## Elastic constant C33, mean nearest-neighbour distance, elastic constant C11 and refractive index for a set of crystals of space group R3m that contain nitrogen

The following table gathers 6 crystals of space group R3m that contain nitrogen, together with their elastic constant C33, mean nearest-neighbour distance, elastic constant C11 and refractive index as calculated at the PBE level in VASP 6.6.1.

| crystal | C33 (GPa) | mean nearest-neighbour distance (Å) | C11 (GPa) | long-wavelength refractive index |
|---|---|---|---|---|
| Al2GaB2N5 | 592.34 | 1.713 | 336.78 | 2.25 |
| Sc2AlGaN4 | 461.39 | 2.160 | 419.68 | 3.01 |
| GaAlN2 | 395.61 | 1.918 | 366.16 | 2.29 |
| ScAlN2 | 321.78 | 1.961 | 266.84 | 2.44 |
| YAlN2 | 296.13 | 2.002 | 197.43 | 2.54 |
| GeSnN2 | 5.63 | 1.969 | 204.88 | 2.80 |

Of all the crystals here, Sc2AlGaN4 has the highest refractive index (3.01), while Al2GaB2N5 has the lowest (2.25). If you plot the mean nearest-neighbour distance against the refractive index, most points follow a rising trend, so a higher refractive index usually means a larger mean nearest-neighbour distance. Contrary to this tendency, GeSnN2 has a higher refractive index than YAlN2 (2.80 against 2.54), while its mean nearest-neighbour distance is smaller (1.969 Å against 2.002 Å).